We calculate the minimum direct gap, electron affinity and ionisation energy of 7 films that contain oxygen with HSE03 in VASP, and the table below gives the results. These calculations start from structures that we relax beforehand with r2SCAN.

```
crystal        crystal structure    film  minimum direct gap (eV)  electron affinity (eV)  ionisation energy (eV)
TiSiO4(010)                 Cmmm   9.4 Å                      1.8                     6.4                    8.19
ZnO(110)               rock salt   4.5 Å                      0.3                     5.3                    5.45
Zn2AgBO4(100)              I-42m   4.7 Å                      2.3                     4.7                    7.02
NbInO4(001)                 P2/c   7.7 Å                      3.9                     3.7                    7.47
MgZnO2(11-20)                R3m   8.1 Å                      3.2                     3.2                    6.37
HfGeN2O(010)                  Cc  12.3 Å                      2.7                     2.7                    5.41
ScOF(010)                 P2_1/c   7.7 Å                      3.3                     1.2                    4.57
```

ScOF(010) gives the lowest ionisation energy we find in this table, 4.57 eV, while TiSiO4(010) gives the highest ionisation energy, 8.19 eV. The ionisation energy tends to rise with the electron affinity: where the electron affinity is larger, the ionisation energy is mostly higher too. The tendency does not hold for ZnO(110) and NbInO4(001). Although ZnO(110) has the larger electron affinity of the two, 5.3 eV against 3.7 eV, its ionisation energy of 5.45 eV is lower than the 7.47 eV of NbInO4(001).